The following table gives effective electron mass and band gap for 9 crystals of space group Pnma. These are calculated values, obtained with CP2K at the PBE level. Before these calculations, all structures had been relaxed using PBEsol. The mean atomic mass column comes from the formula alone and involves no calculation.

```
crystal,electron mass (mₑ),mean atomic mass (u),band gap (eV)
In2SnO5,0.20,53.54,1.075
PbZrO3,0.38,69.28,2.619
Al2SnO5,0.36,31.58,2.698
InF3,0.37,42.95,3.159
SrZrO3,0.66,45.37,3.794
PbF2,0.82,81.73,4.234
SbF3,3.25,44.69,4.921
YHO2,0.50,30.48,5.056
BiF3,1.15,66.49,5.102
```

Crystals whose effective electron mass is larger mostly show a larger band gap as well. Compare PbF2 with YHO2: effective electron mass 0.82 mₑ against 0.50 mₑ, band gap 4.234 eV against 5.056 eV. Here the larger effective electron mass comes with a smaller band gap, contrary to the tendency. The band gap ranges from 1.075 eV for In2SnO5 to 5.102 eV for BiF3. Splitting the table, the 5 crystals that contain oxygen give a mean band gap of 3.048 eV and the others 4.354 eV.

Measured band gaps are usually larger than those obtained with PBE.